**Crystals that contain aluminium, calculated elastic constants C12**

This table holds calculated elastic constants C12 of 10 crystals that contain aluminium. Method: PET-OMat-S, program: UPET 0.3.1. The mean atomic mass follows directly from the composition and was not calculated.

```json
[
  {"crystal": "KAlSi (half-Heusler)", "C12 (GPa)": 5.73, "mean atomic mass (u)": 31.4},
  {"crystal": "Al2GaSb3 (P3m1)", "C12 (GPa)": 29.37, "mean atomic mass (u)": 81.5},
  {"crystal": "Al4As3P (P3m1)", "C12 (GPa)": 45.12, "mean atomic mass (u)": 45.5},
  {"crystal": "ZnAl4 (R-3m)", "C12 (GPa)": 56.17, "mean atomic mass (u)": 34.7},
  {"crystal": "ScAlCdAg (F-43m)", "C12 (GPa)": 67.80, "mean atomic mass (u)": 73.1},
  {"crystal": "Ti4AlCoN2 (P-6m2)", "C12 (GPa)": 90.27, "mean atomic mass (u)": 38.2},
  {"crystal": "ScAl4Ga3N8 (R-3m)", "C12 (GPa)": 112.74, "mean atomic mass (u)": 29.6},
  {"crystal": "NdAlO3 (R-3c)", "C12 (GPa)": 118.59, "mean atomic mass (u)": 43.8},
  {"crystal": "HfNbAlN3 (P3m1)", "C12 (GPa)": 173.24, "mean atomic mass (u)": 56.7},
  {"crystal": "Al4CoNiIr2 (P4/mmm)", "C12 (GPa)": 199.54, "mean atomic mass (u)": 76.2}
]
```

In this table the mean atomic mass and the elastic constant C12 show no clear relation. Of all crystals here, Al4CoNiIr2 has the highest elastic constant C12 and KAlSi the lowest.

Some of these crystals exist only on paper. Calculations like these do not tell whether all of them can be made.